**Density of states near the Fermi level and Fermi velocity across crystals that contain molybdenum**

For 10 crystals that contain molybdenum we calculated the density of states near the Fermi level and Fermi velocity with rSCAN in Quantum ESPRESSO, and the results are gathered in the table below. Before these calculations, all structures were relaxed with PBEsol. While the other values are calculated, the mean atomic mass is read off from the composition given by the formula.

```json
[
  {"crystal": "MoP", "structure": "WC type", "mean atomic mass (u)": 63.5, "DOS within 0.2 eV of the Fermi level (states/eV per atom)": 0.361, "mean Fermi velocity (×10⁵ m/s)": 6.6},
  {"crystal": "NbMoN2", "structure": "P-3m1", "mean atomic mass (u)": 54.2, "DOS within 0.2 eV of the Fermi level (states/eV per atom)": 0.387, "mean Fermi velocity (×10⁵ m/s)": 6.2},
  {"crystal": "WMoN2", "structure": "P-3m1", "mean atomic mass (u)": 77.0, "DOS within 0.2 eV of the Fermi level (states/eV per atom)": 0.422, "mean Fermi velocity (×10⁵ m/s)": 7.6},
  {"crystal": "MoN", "structure": "NiAs type", "mean atomic mass (u)": 55.0, "DOS within 0.2 eV of the Fermi level (states/eV per atom)": 0.445, "mean Fermi velocity (×10⁵ m/s)": 7.3},
  {"crystal": "TaNbMo2", "structure": "P2/m", "mean atomic mass (u)": 116.4, "DOS within 0.2 eV of the Fermi level (states/eV per atom)": 0.623, "mean Fermi velocity (×10⁵ m/s)": 6.4},
  {"crystal": "MoSi", "structure": "Cmmm", "mean atomic mass (u)": 62.0, "DOS within 0.2 eV of the Fermi level (states/eV per atom)": 0.650, "mean Fermi velocity (×10⁵ m/s)": 7.1},
  {"crystal": "ZrCrMo2", "structure": "P2/m", "mean atomic mass (u)": 83.8, "DOS within 0.2 eV of the Fermi level (states/eV per atom)": 0.788, "mean Fermi velocity (×10⁵ m/s)": 4.8},
  {"crystal": "HfCrMo2", "structure": "P2/m", "mean atomic mass (u)": 105.6, "DOS within 0.2 eV of the Fermi level (states/eV per atom)": 0.823, "mean Fermi velocity (×10⁵ m/s)": 4.6},
  {"crystal": "TiMo2", "structure": "Fmmm", "mean atomic mass (u)": 79.9, "DOS within 0.2 eV of the Fermi level (states/eV per atom)": 0.943, "mean Fermi velocity (×10⁵ m/s)": 4.9},
  {"crystal": "ScCrMo2", "structure": "P2/m", "mean atomic mass (u)": 72.2, "DOS within 0.2 eV of the Fermi level (states/eV per atom)": 0.964, "mean Fermi velocity (×10⁵ m/s)": 3.7}
]
```

On the whole, the density of states near the Fermi level runs against the Fermi velocity: where the Fermi velocity is higher, the density of states near the Fermi level tends to be lower. The tendency does not hold for MoSi and NbMoN2. Although the Fermi velocity of MoSi is higher (7.1 ×10⁵ m/s against 6.2 ×10⁵ m/s), its density of states near the Fermi level is higher than that of NbMoN2 (0.650 states/eV per atom against 0.387 states/eV per atom).

A further exception is found in WMoN2 and MoP, where WMoN2 has the higher Fermi velocity of the two (7.6 ×10⁵ m/s versus 6.6 ×10⁵ m/s) while its density of states near the Fermi level (0.422 states/eV per atom) is higher than that of MoP (0.361 states/eV per atom). The density of states near the Fermi level ranges from 0.361 states/eV per atom for MoP up to 0.964 states/eV per atom for ScCrMo2. If we separate out the 3 crystals that contain nitrogen, their mean density of states near the Fermi level is 0.418 states/eV per atom, against 0.736 states/eV per atom for the remainder of the table.